Densities of crystals of two elements

For 9 crystals of two elements, we calculated densities with r2SCAN in VASP. The results are in the table. The mean atomic mass was not computed. It is taken from each formula.

```
crystal,density (g/cm³),mean atomic mass (u)
In2O3 (Ia-3),7.0,55.5
SiO2 (Pbcn),4.3,20.0
MgO2 (I4/mcm),3.6,18.8
Mo3Br (Cu3Au type),9.2,91.9
TaRu (P4/mmm),14.9,141.0
NbB2 (P6/mmm),6.9,38.2
HgS2 (rutile),5.2,88.2
SiGe (wurtzite),3.9,50.4
SiGe2 (P-3m1),4.4,57.8
```

In density, MgO2 sits at the bottom with 3.6 g/cm³. TaRu sits at the top with 14.9 g/cm³. Where the mean atomic mass is higher, the density is usually higher too. The trend fails for HgS2 and In2O3. HgS2 has the higher mean atomic mass of the two, 88.2 u against 55.5 u. Still, its density is lower, at 5.2 g/cm³ against 7.0 g/cm³. For HgS2, the volume per atom is 28.19 Å³. For In2O3, it is 13.17 Å³. Because density is mean atomic mass divided by volume per atom, this extra room makes HgS2 the less dense one despite its heavier atoms. Of the crystals, 3 contain silicon. Their mean density is 4.2 g/cm³, against 7.8 g/cm³ for the others.